The table below lists the band gaps of 8 crystals of space group C222, calculated with AM05 in SIESTA. Structural relaxation was carried out separately, with PBE, prior to these calculations. The mean atomic mass follows from the formula alone and was not calculated.

| crystal | mean atomic mass (u) | band gap (eV) |
|---|---|---|
| Si2CO6 | 18.24 | 5.777 |
| ZrSi2O6 | 27.04 | 5.169 |
| HfSi2O6 | 36.74 | 5.033 |
| TiSi2O6 | 22.23 | 4.049 |
| Si2SnO6 | 30.10 | 3.166 |
| In3AsP2 | 80.22 | 0.176 |
| In8CuAu | 117.91 | 0.000 |
| W2MoSi6 | 70.24 | 0.000 |

Along TiSi2O6 4.049 eV, ZrSi2O6 5.169 eV, HfSi2O6 5.033 eV, where a single element moves down its group, the band gap goes up at some steps and down at others. There is a general tendency for the band gap to be smaller in crystals whose mean atomic mass is higher, with some departures. Compare ZrSi2O6 with TiSi2O6. The mean atomic mass is 27.04 u for ZrSi2O6 and 22.23 u for TiSi2O6, so it is higher for ZrSi2O6, yet the band gap of ZrSi2O6, 5.169 eV, is larger than the 4.049 eV of TiSi2O6.